Effective electron mass, minimum direct gap, effective hole mass and formation energy of crystals of 5 elements

Below are effective electron mass, minimum direct gap, effective hole mass and formation energy of 9 crystals of 5 elements. All values were calculated in VASP with PBEsol. Some of these crystals exist only on paper, and calculations of this kind do not show which can be made.

```
crystal        structure  electron mass (mₑ)  minimum direct gap (eV)  hole mass (mₑ)  formation energy (eV/atom)
Zr2Hf4SiGeO16      P-4m2               0.529                     3.87             2.9                      -3.127
LaScAlBiO6           I-4               0.371                     2.39             1.2                      -2.898
Zr2HfSnSe2O6        Fmm2               0.377                     1.58             0.7                      -2.493
BaZrSnPbO6          Pmm2               0.453                     3.08             0.7                      -2.464
CaLiGeHO4           P2_1               0.463                     4.12             1.8                      -2.156
Ba4Y2ScInSe10         Cm               0.429                     1.45             0.5                      -1.793
Mg3CdSi2Ge2N8         P1               0.285                     2.81             1.2                      -0.853
NaLiTaNbSe6           R3               0.429                     0.40             0.4                      -0.714
Zn2Cd2Te2SeS        P3m1               0.088                     0.60             0.2                      -0.500
```

- Crystals with a larger effective hole mass mostly have a lower formation energy.
- The trend does not hold for CaLiGeHO4 and Zr2HfSnSe2O6. CaLiGeHO4 has the larger effective hole mass, 1.8 mₑ against 0.7 mₑ, but its formation energy is higher, -2.156 eV/atom against -2.493 eV/atom.
- Zn2Cd2Te2SeS has the highest formation energy (-0.500 eV/atom), Zr2Hf4SiGeO16 the lowest formation energy (-3.127 eV/atom).